Using VASP at the LDA level, we calculated the ionisation energy and minimum direct gap of 12 films with (010) faces. The results are tabulated below. The crystal structures were relaxed beforehand with HSE06.

```
crystal	crystal structure	film	ionisation energy (eV)	minimum direct gap (eV)
TaGaO4(010)	P2/c	16.7 Å	7.83	3.19
SiGeN2O(010)	Cc	11.3 Å	6.84	2.56
Mg2CdSeS2(010)	Cmc2_1	10.7 Å	6.34	2.22
CdSiN2(010)	Pna2_1	16.7 Å	5.92	1.82
SrW2O6(010)	C2/m	13.2 Å	6.30	1.46
SrS3(010)	Aea2	8.1 Å	5.16	1.39
Ag2SiSe3(010)	Cmc2_1	10.8 Å	5.57	1.11
CdGeN2(010)	Pna2_1	13.7 Å	6.03	1.10
Ga2O3(010)	Pbcn	7.5 Å	6.89	1.00
SnPb4TeSe4(010)	R3m	8.7 Å	4.77	0.91
Pb2TeSe(010)	C2/m	11.1 Å	4.79	0.33
Ag2SnTe2Se(010)	Cmc2_1	13.4 Å	5.13	0.28
```

- The ionisation energy ranges from 4.77 eV for SnPb4TeSe4(010) to 7.83 eV for TaGaO4(010).
- As a rule, though not in every case, the minimum direct gap is larger where the ionisation energy is higher.
- Compare Ga2O3(010) with CdSiN2(010): the former has the higher ionisation energy, at 6.89 eV against 5.92 eV, but its minimum direct gap of 1.00 eV is smaller than the 1.82 eV of CdSiN2(010).
- A near-identical ionisation energy, 6.84 eV for SiGeN2O(010) and 6.89 eV for Ga2O3(010), does not bring a similar minimum direct gap. The values are 2.56 eV and 1.00 eV.
- For the 4 entries that contain oxygen, the mean ionisation energy comes to 6.96 eV. For all other entries it is 5.46 eV.